**Point defects in crystals that contain indium: change in volume per atom and distance to the site's neighbours**

What follows are the calculated change in volume per atom and distance to the site's neighbours of 14 point defects in crystals that contain indium. The method was PET-OMat-S, and the program was UPET.

| crystal | crystal structure | defect | change in volume (%) | mean distance to neighbours (Å) |
|---|---|---|---|---|
| GaIn4Sb5 | R3m | Pb-doped, cell of 30 atoms | 1.168 | 2.97 |
| In2AsP | P2_13 | 12.5% Te | 2.713 | 2.97 |
| In3Sb2As | P3m1 | 16.7% Pb | 3.248 | 2.87 |
| InP | zinc blende | Er-doped, cell of 32 atoms | 0.990 | 2.68 |
| Ga3In3As5P | Pmm2 | 10% S | 0.027 | 2.62 |
| CuInS2 | I-42d | Hg-doped, cell of 32 atoms | 0.108 | 2.57 |
| Al4In2As3P3 | Cm | 16.7% Si | 0.987 | 2.52 |
| AlGaIn2As4 | Pmm2 | Zn-doped, cell of 32 atoms | -0.171 | 2.50 |
| Al2GaInP4 | P3m1 | 6.25% Si | 1.121 | 2.41 |
| AlIn2P3 | I-4m2 | Zn-doped, cell of 30 atoms | -1.501 | 2.40 |
| Ba3In2O6 | I4/mmm | 8.33% F | 1.063 | 2.39 |
| AlGaIn2O6 | R3 | Mg-doped, cell of 40 atoms | 1.598 | 2.11 |
| InAlN2 | P3m1 | 12.5% C | 1.195 | 2.08 |
| InCuO2 | R-3m | 3.12% S | 1.658 | 2.01 |

Knowing the change in volume per atom of a crystal here says little about its distance to the site's neighbours. The change in volume per atom is largest for In3Sb2As with 16.7% Pb (3.248 %) and smallest for Zn-doped AlIn2P3 (-1.501 %).